Every value in the table below is a calculated one: VASP 6.6.1 was used with r2SCAN to obtain the density of states near the Fermi level and work function of 19 films with (111) faces. Keep in mind that a different method, PBEsol, was used to relax the crystal structures before these calculations were done.

```
crystal      crystal structure                     film  DOS within 0.2 eV of the Fermi level (states/eV per atom)  work function (eV)
Au(111)                    fcc                   18.8 Å                                                      0.270                5.26
ScIr3(111)                   –   9 Å, Sc at the surface                                                      0.933                4.52
Pd(111)                    fcc                    6.7 Å                                                      2.237                5.23
W(111)                   Pm-3n                    6.9 Å                                                      0.901                4.42
In2Au(111)        antifluorite                    7.5 Å                                                      0.422                4.02
IrSn2(111)            fluorite                   14.7 Å                                                      0.549                4.46
NiCu3(111)          Cu3Au type                    8.2 Å                                                      0.459                4.86
CaCd3(111)          Cu3Au type                   10.5 Å                                                      0.554                3.33
Ta(111)                    bcc                   13.3 Å                                                      1.248                3.74
NiSi2(111)            fluorite                   12.4 Å                                                      0.283                4.62
HfIr3(111)                   –   9 Å, Hf at the surface                                                      0.991                4.80
Ta2Nb7(111)                  –   8 Å, Ta at the surface                                                      1.218                3.79
Ta3Cu(111)          Cu3Au type                    9.3 Å                                                      1.129                4.69
HfAl3(111)          Cu3Au type                    7.0 Å                                                      0.426                4.53
Ni(111)                    fcc                   14.0 Å                                                      1.124                4.90
Nb(111)                    bcc                    3.8 Å                                                      1.097                3.79
Ru3Sb(111)          Cu3Au type                    9.0 Å                                                      1.532                4.49
Ga2Au(111)        antifluorite                    3.5 Å                                                      0.357                4.32
Cr(111)                      –  11 Å, Cr at the surface                                                      0.934                4.17
```

Of all the crystals in the table, Au(111) has the largest work function, at 5.26 eV, and CaCd3(111) the smallest work function, at 3.33 eV. If you compare the work function with the density of states near the Fermi level crystal by crystal, no clear trend appears.